# Band gaps across crystals of space group R3m

We calculated the band gaps of 12 crystals of space group R3m with HSEsol, using VASP 6.6.1, and collected the results in the table below. All structures had been relaxed with rev-vdW-DF2 before these calculations. Mean atomic masses were taken from the formulas rather than calculated. These calculations do not show whether all of these crystals can be made. Some of them exist only on paper.

| crystal | mean atomic mass (u) | band gap (eV) |
|---|---|---|
| Sc2SnTe4 | 102.72 | 0.00 |
| GeBiSbSe4 | 102.75 | 0.33 |
| GeSb2Te2S2 | 90.78 | 0.39 |
| GeSb2Te4 | 118.08 | 0.39 |
| SnBiSbTe4 | 137.12 | 0.44 |
| ScSnSbTe4 | 113.69 | 0.59 |
| GeBiSbTe4 | 130.54 | 0.60 |
| GeS | 52.34 | 0.64 |
| GeBi2Te2Se2 | 129.10 | 0.77 |
| HgSnS2 | 95.86 | 0.92 |
| SrSnI2Br2 | 103.32 | 2.67 |
| SnPbI2Br2 | 123.25 | 2.73 |

The range of band gap runs from 0.00 eV for Sc2SnTe4 up to 2.73 eV for SnPbI2Br2. Knowing the mean atomic mass of a crystal in this table says little about its band gap.